None of the numbers below were measured. The volume per atom and density of these 16 crystals of space group P6_3mc were calculated with PET-MAD-S 1.6 in UPET 0.3.1. The mean atomic mass is simply worked out from the formula, not calculated like the other properties.

| crystal | volume per atom (Å³) | density (g/cm³) | mean atomic mass (u) |
|---|---|---|---|
| MgZn3Te4 | 29.76 | 5.097 | 91.4 |
| Sr2AlInSn2 | 30.29 | 5.066 | 92.4 |
| Ga2InN3 | 12.74 | 6.438 | 49.4 |
| LiAlPF | 13.37 | 2.604 | 21.0 |
| K6ZnTe4 | 38.80 | 3.153 | 73.7 |
| TaVC2 | 12.13 | 8.755 | 64.0 |
| HfNbP2 | 17.09 | 8.096 | 83.3 |
| TiTaAlC | 13.94 | 7.978 | 67.0 |
| SiGe2Sn | 25.27 | 4.798 | 73.0 |
| ZrC | 16.39 | 5.228 | 51.6 |
| HgTe | 35.58 | 7.658 | 164.1 |
| TiGeO4 | 22.47 | 2.272 | 30.7 |
| SnC | 16.08 | 6.749 | 65.4 |
| Al5PC3 | 13.23 | 2.815 | 22.4 |
| RbSnAs | 33.48 | 4.614 | 93.0 |
| Ti2MoSiC2 | 11.95 | 5.645 | 40.6 |

No crystal in the table exceeds the volume per atom of K6ZnTe4, at 38.80 Å³, and none falls below that of Ti2MoSiC2, at 11.95 Å³. A larger volume per atom mostly comes with a higher mean atomic mass. Not every crystal fits. TiGeO4 has a volume per atom of 22.47 Å³ and TaVC2 one of 12.13 Å³, so the volume per atom of TiGeO4 is larger. Yet the mean atomic mass of TiGeO4 is lower: 30.7 u against 64.0 u. The 3 crystals that contain tellurium have a mean volume per atom of 34.71 Å³, compared with 18.34 Å³ for the rest.